**Table of estimated Vickers hardness, elastic constant C13 and formation energy for crystals that contain indium**

For 6 crystals that contain indium, we calculated the estimated Vickers hardness, elastic constant C13 and formation energy with PET-OMat-S, using UPET, and collect the results in the following table.

```
crystal,structure,estimated Vickers hardness (GPa),C13 (GPa),formation energy (eV/atom)
InN,wurtzite,8,77,0.0319
GaInP2,P3m1,6,30,-0.2887
GaInP2,P-4m2,6,49,-0.3045
AlIn7P8,P-42m,5,47,-0.2785
In8SbAs2P5,R3m,4,29,-0.1927
Al2InSb3,P3m1,3,25,-0.1184
```

In this table, the estimated Vickers hardness and the formation energy show no clear relation to each other. At the two ends of the range in formation energy are InN, with 0.0319 eV/atom, and GaInP2 (P-4m2), with -0.3045 eV/atom.